Films that contain zirconium, calculated ionisation energy and band gap

The table lists 9 films that contain zirconium with their ionisation energy and band gap, calculated with PBEsol in SIESTA 5.4.2. Relaxation of the structures had been done with PBE in advance.

| crystal | crystal structure | film | ionisation energy (eV) | band gap (eV) |
|---|---|---|---|---|
| ZrSiC2(11-20) | R3m | 6.6 Å | 3.320 | 0.7 |
| MgZrN2(11-20) | R-3m | 8.0 Å | 3.499 | 0.7 |
| Sr2ZrTiO6(100) | I4/m | 8.5 Å | 5.711 | 2.8 |
| ZrTiO4(100) | C2/m | 5.1 Å | 5.745 | 2.2 |
| ZrTiS4(010) | P2_1/m | 7.5 Å | 6.343 | 1.0 |
| ZrGeO4(100) | I-4m2 | 5.8 Å | 6.364 | 2.4 |
| MgZrO3(11-20) | R3c | 10.7 Å | 6.388 | 3.8 |
| ZrHfO4(010) | Pc | 10.1 Å | 6.888 | 3.3 |
| ZrO2(100) | Pca2_1 | 10.6 Å | 6.992 | 3.6 |

As a rule, the ionisation energy rises with the band gap in this table. Sr2ZrTiO6(100) and ZrTiS4(010) run against this. Sr2ZrTiO6(100) has the larger band gap (2.8 eV against 1.0 eV), but its ionisation energy, 5.711 eV, is lower than the 6.343 eV of ZrTiS4(010).

A mean ionisation energy of 6.348 eV is found for the 6 crystals that contain oxygen, against 4.387 eV for the rest. Of all entries, the ionisation energy is highest for ZrO2(100), at 6.992 eV, and lowest for ZrSiC2(11-20), at 3.320 eV.